### Point defects in crystals that contain germanium: calculated distance to the site's neighbours and change in volume per atom

For 17 point defects in crystals that contain germanium, the distance to the site's neighbours and change in volume per atom were calculated with PBEsol in VASP 6.6.1 and are given in the table.

```
crystal,crystal structure,defect,mean distance to neighbours (Å),change in volume (%)
GeSn4Te4Se,R3m,25% Sb,3.0113,-2.98
TiGe2,Fddd,25% Ta,2.7785,0.44
Si5Ge6Sn,Pmm2,"Bi-doped, cell of 24 atoms",2.7620,3.00
LiGe,I4_1/amd,8.33% Si,2.7563,-0.63
Mo3Ge,Pm-3n,25% Al,2.7500,0.15
GeSn,I-4m2,"6.25% As, +1.5% biaxial strain in the (001) plane",2.7155,0.48
PdIrGe,P4/nmm,"Ru-doped, cell of 24 atoms",2.6731,0.04
Co4Si3Ge,R3,"Ru-doped, cell of 32 atoms",2.5894,1.53
Si9Ge,R3m,"In-doped, cell of 30 atoms",2.5465,1.75
Ti4Co7Ge6,Im-3m,"Pt-doped, cell of 34 atoms",2.4653,2.10
Si6Ge5Sn,P3m1,16.7% Ga,2.4350,1.35
Si4Ge,Imm2,"Al-doped, cell of 30 atoms",2.4288,0.50
Si3Ge,Pmm2,"P-doped, +1% biaxial strain in the (100) plane, cell of 32 atoms",2.3516,-0.63
Zn4GeSnO8,F-43m,"Bi-doped, cell of 28 atoms",2.3162,7.66
K2Hg3Ge2S8,C2,12.5% Cl,2.2773,0.70
SiGe,C2/m,"12.5% N, −1% biaxial strain in the (11-20) plane",2.1880,-4.27
MgGeN2,R3m,"C-doped, cell of 28 atoms",2.0145,0.46
```

Bi-doped Zn4GeSnO8 has the largest change in volume per atom in the set, 7.66 %, while SiGe with 12.5% N has the smallest change in volume per atom, -4.27 %. In this set, the distance to the site's neighbours does not follow the change in volume per atom in any clear way.